Calculated maximum atomic spin moment and maximum gap near the Fermi level for point defects in crystals that contain silicon

Below are 8 point defects in crystals that contain silicon with their maximum atomic spin moment and maximum gap near the Fermi level, all computed at the r2SCAN+rVV10 level using VASP 6.6.1. Before these calculations, the crystal structures were relaxed with PBEsol.

| crystal | crystal structure | defect | max. spin moment of an atom (μB) | max. gap near the Fermi level (eV) |
|---|---|---|---|---|
| CaSiO3 | P-1 | B-doped, cell of 30 atoms | 0.5 | 4.465 |
| TiSi2O6 | C2 | Nb-doped, cell of 36 atoms | 0.8 | 4.337 |
| Zr2SiGeO8 | I-4 | Zr vacancy (site 2 of 2), cell of 23 atoms | 0.7 | 3.120 |
| TiSiO4 | P321 | Ag-doped, cell of 36 atoms | 0.8 | 3.108 |
| Si3N4 | P6_3/m | C-doped, cell of 42 atoms | 0.4 | 2.790 |
| ZnCdSiO4 | I2_12_12_1 | Cd vacancy, cell of 27 atoms | 0.2 | 2.671 |
| Si3Ge3N8 | P-6 | N vacancy (next to 3 Si), cell of 27 atoms | 0.1 | 2.311 |
| Si5GeN8 | I-4 | N vacancy (next to 1 Ge and 2 Si), cell of 27 atoms | 0.2 | 1.255 |

For the 5 crystals that contain oxygen, the mean maximum atomic spin moment is 0.6 μB, compared with 0.2 μB for all other entries. Crystals with a larger maximum gap near the Fermi level tend to have a larger maximum atomic spin moment as well. Compare B-doped CaSiO3 and Ag-doped TiSiO4: B-doped CaSiO3 has the larger maximum gap near the Fermi level, 4.465 eV against 3.108 eV, yet its maximum atomic spin moment of 0.5 μB is smaller than the 0.8 μB found for Ag-doped TiSiO4.